### Change in volume per atom, distance to the site's neighbours and maximum atomic spin moment for a set of point defects in crystals that contain molybdenum

The data set covers 9 point defects in crystals that contain molybdenum. For each of them it gives the change in volume per atom, distance to the site's neighbours and maximum atomic spin moment, calculated with rev-vdW-DF2 using VASP.

| crystal | crystal structure | defect | change in volume (%) | mean distance to neighbours (Å) | max. spin moment of an atom (μB) |
|---|---|---|---|---|---|
| MoO3 | P2_1/m | Ta-doped, cell of 32 atoms | 0.5 | 1.926 | 0.502 |
| VMo3SeS7 | P3m1 | 11.1% Cr | −0.9 | 2.329 | 0.646 |
| VMoTe3Se | P3m1 | P-doped, cell of 24 atoms | −2.3 | 2.395 | 0.796 |
| W3MoSe8 | P-6m2 | Fe-doped, cell of 36 atoms | −0.5 | 2.454 | 1.389 |
| NbMoTe2Se2 | P3m1 | Fe-doped, cell of 24 atoms | −0.9 | 2.569 | 1.664 |
| Mo2TeSe2S | P3m1 | 25% Cl | −0.3 | 2.592 | 0.780 |
| MoTe2 | R3m | 14.3% Fe | −0.4 | 2.613 | 1.730 |
| WMo2Te6 | P3m1 | Fe-doped, cell of 36 atoms | −0.3 | 2.655 | 1.962 |
| VMoTe4 | P-6m2 | 6.25% Sb | −1.3 | 2.761 | 0.832 |

Of all entries, Fe-doped WMo2Te6 has the largest maximum atomic spin moment (1.962 μB) and Ta-doped MoO3 the smallest (0.502 μB). Across the table, a larger distance to the site's neighbours is mostly found in crystals whose maximum atomic spin moment is larger.

One exception is Fe-doped W3MoSe8: its maximum atomic spin moment is larger than that of Mo2TeSe2S with 25% Cl (1.389 μB against 0.780 μB), yet its distance to the site's neighbours is smaller, at 2.454 Å against 2.592 Å. The 3 crystals that contain vanadium have a mean maximum atomic spin moment of 0.758 μB. For the others, the mean is 1.338 μB.